## Computed formation energy, density and mean nearest-neighbour distance for crystals that contain oxygen

The table holds 15 crystals that contain oxygen. It lists their formation energy, density and mean nearest-neighbour distance. SevenNet 0.13.0 was used to compute these with SevenNet-l3i5+D3(BJ). The column for mean atomic mass needs no calculation. It follows directly from the formula.

```
crystal      structure  formation energy (eV/atom)  mean atomic mass (u)  density (g/cm³)  mean nearest-neighbour distance (Å)
Sr2HfSnO6       P4/mcc                     -2.9252                  56.8              6.9                                 2.18
SrZrO3            Amm2                     -3.2748                  45.4              5.2                                 2.17
Zn2AlAgS2O2       Fmm2                     -1.1681                  45.2              4.7                                 2.04
H6C8O             P2_1                     -0.0910                   7.9              1.3                                 1.18
LaYI2O2           Imma                     -2.9550                  85.6              5.7                                 2.65
CaHfTiPbO6         I-4                     -2.8994                  57.0              7.5                                 2.10
RbHf2AlO6       P4/mmm                     -2.9580                  56.5              6.5                                 2.03
TiSi3O8           P3m1                     -2.7903                  21.7              1.9                                 1.63
K3Ta3B2O12       P-62m                     -2.6882                  43.7              5.4                                 1.85
Y2HfTiO7          Imma                     -3.5090                  46.9              6.3                                 2.06
La5YO9              R3                     -3.5243                  61.8              6.5                                 2.37
SnSiO4              C2                     -2.0361                  35.1              3.4                                 1.77
TiZn2GeO6           R3                     -1.9863                  34.7              5.7                                 1.91
Ba2HfTiO6         P4mm                     -3.3257                  59.7              7.1                                 2.15
BaSrTiSnO6        P4mm                     -2.7603                  48.8              6.1                                 2.15
```

The formation energy ranges from -3.5243 eV/atom to -0.0910 eV/atom. The low end is La5YO9. The high end is H6C8O. Crystals with a higher mean atomic mass mostly have a lower formation energy. This is a tendency, not a strict rule. An exception: Zn2AlAgS2O2 has a mean atomic mass of 45.2 u, above the 21.7 u of TiSi3O8. Its formation energy, -1.1681 eV/atom, is higher than the -2.7903 eV/atom of TiSi3O8.